Below are 12 crystals of space group C222 with their formation energy and density. The values come from calculations with PBEsol, run in VASP. Mean atomic mass is fixed by the formula. It is not an output of the calculations.

| crystal | formation energy (eV/atom) | density (g/cm³) | mean atomic mass (u) |
|---|---|---|---|
| AuPtSn8 | -0.228 | 9.22 | 134.17 |
| Ge2BiSb3Te8 | -0.013 | 6.61 | 124.31 |
| NiSn8Sb | -0.052 | 7.40 | 113.01 |
| NiAgSn8 | -0.096 | 7.86 | 111.62 |
| Ga2InAs3 | -0.259 | 5.42 | 79.84 |
| HfTi2TaSi4Ge4 | -0.529 | 7.80 | 71.50 |
| HfW3O8 | -2.227 | 10.56 | 71.50 |
| Ti2VGe6 | -0.432 | 7.15 | 64.72 |
| Ti2WMoSi8 | -0.575 | 6.14 | 50.02 |
| Ti2TaAl6 | -0.109 | 4.91 | 48.73 |
| Al8CoCu3 | -0.244 | 4.55 | 38.79 |
| Ti3NbO8 | -3.042 | 4.30 | 30.37 |

- The density and the mean atomic mass tend to rise together. A higher density mostly goes with a higher mean atomic mass.
- The tendency does not hold for HfW3O8 and Ge2BiSb3Te8. The density of HfW3O8 is higher (10.56 g/cm³, against 6.61 g/cm³ for Ge2BiSb3Te8). Its mean atomic mass is lower (71.50 u, against 124.31 u).
- Density is mean atomic mass divided by volume per atom. Ge2BiSb3Te8 has heavier atoms than HfW3O8. But its volume per atom is 31.231 Å³, against 11.248 Å³. So Ge2BiSb3Te8 is the less dense one.
- Mean density of the 3 crystals that contain tin: 8.16 g/cm³. Mean density of the others: 6.38 g/cm³.

Some of these crystals exist only on paper. Calculations of this kind do not show which ones can be made.